## The gap between filled and empty levels and maximum atomic spin moment of point defects in crystals that contain sodium from calculation

Every value in the table below is a calculated one: VASP was used with HSE06 to obtain the gap between filled and empty levels and maximum atomic spin moment of 12 point defects in crystals that contain sodium. Keep in mind that a different method, PBEsol, was used to relax the crystal structures before these calculations were done.

| crystal | crystal structure | defect | gap between filled and empty levels (eV) | max. spin moment of an atom (μB) |
|---|---|---|---|---|
| NaCoF4 | Cmmm | 12.5% O | 3.61 | 3.294 |
| PaNa3F8 | I4/mmm | 6.25% O | 3.55 | 0.734 |
| Na2WO4 | spinel | W vacancy, cell of 55 atoms | 3.35 | 1.282 |
| NaHO | P2_1/m | H vacancy, cell of 23 atoms | 2.76 | 0.730 |
| Na3In2CoO6 | C2/m | 16.7% N | 1.55 | 0.478 |
| NaCrO2 | R-3m | F-doped, cell of 28 atoms | 0.91 | 3.156 |
| Na5BrCl4 | R-3m | Cl vacancy (site 1 of 2), cell of 29 atoms | 0.68 | 0.019 |
| NaSbTeSe | R3m | Se-on-Sb antisite, cell of 28 atoms | 0.45 | 0.174 |
| Na2PdC2 | P-3m1 | 16.7% B, −1.2% biaxial strain in the (0001) plane | 0.00 | 0.239 |
| Na6ICl5 | Cmmm | Na vacancy (site 1 of 4), cell of 23 atoms | 0.00 | 0.246 |
| Na3LiS4 | P3m1 | 12.5% N | 0.00 | 0.523 |
| NaSbO3 | R-3 | Na vacancy, cell of 39 atoms | 0.00 | 0.152 |

If you sort the table by maximum atomic spin moment, you will find that a larger maximum atomic spin moment generally means a larger gap between filled and empty levels. Look at the Na vacancy in Na6ICl5 and the Cl vacancy in Na5BrCl4 to see that the rule is not strict: the Na vacancy in Na6ICl5 has a larger maximum atomic spin moment (0.246 μB against 0.019 μB), but a smaller gap between filled and empty levels (0.00 eV against 0.68 eV).